Gap between filled and empty levels and defect formation energy of point defects in crystals that contain silicon

This table gives 11 point defects in crystals that contain silicon and their gap between filled and empty levels and defect formation energy. All values come from PBE calculations run in VASP 6.6.1.

| crystal | crystal structure | defect | gap between filled and empty levels (eV) | defect formation energy (eV) |
|---|---|---|---|---|
| Si | I4_1/amd | Si interstitial, +1% biaxial strain in the (001) plane, cell of 33 atoms | 0.0 | 3.7 |
| Si3Ge5 | Cm | Si-on-Ge antisite (site 7 of 10), cell of 32 atoms | 0.3 | 0.0 |
| Si3Ge | P3m1 | Si vacancy (next to 1 Ge and 3 Si), −1.5% biaxial strain in the (0001) plane, cell of 35 atoms | 0.0 | 3.1 |
| Si5Ge7 | Cm | Ge vacancy (site 7 of 7), cell of 35 atoms | 0.0 | 3.3 |
| SiSn3O8 | R-3 | O vacancy (next to 3 Sn), cell of 23 atoms | 1.1 | 3.0 |
| SiGe4SnN8 | R3m | H interstitial, cell of 29 atoms | 0.0 | 1.4 |
| Si3Ge2 | R3m | Si vacancy (site 5 of 6), cell of 39 atoms | 0.0 | 2.2 |
| Si4Ge3C | Pm | C vacancy (site 2 of 2), cell of 31 atoms | 0.0 | 0.3 |
| Y2Si2O7 | C2/m | Si vacancy, cell of 32 atoms | 0.4 | 15.3 |
| Si2SnC3 | Cm | C-on-Si antisite (site 3 of 4), cell of 24 atoms | 0.5 | 4.9 |
| Si3Ge4Sn | Amm2 | Ge vacancy (next to 4 Si), −2% biaxial strain in the (001) plane, cell of 31 atoms | 0.0 | 3.2 |

The defect formation energy ranges from 0.0 eV for the Si-on-Ge antisite in Si3Ge5 to 15.3 eV for the Si vacancy in Y2Si2O7. The gap between filled and empty levels does not follow the defect formation energy in any clear way here. The table holds 7 crystals that contain germanium. The mean defect formation energy is 1.9 eV for these and 6.7 eV for the rest.

All defects here are neutral, and their energies refer to atoms exchanged with the pure elements.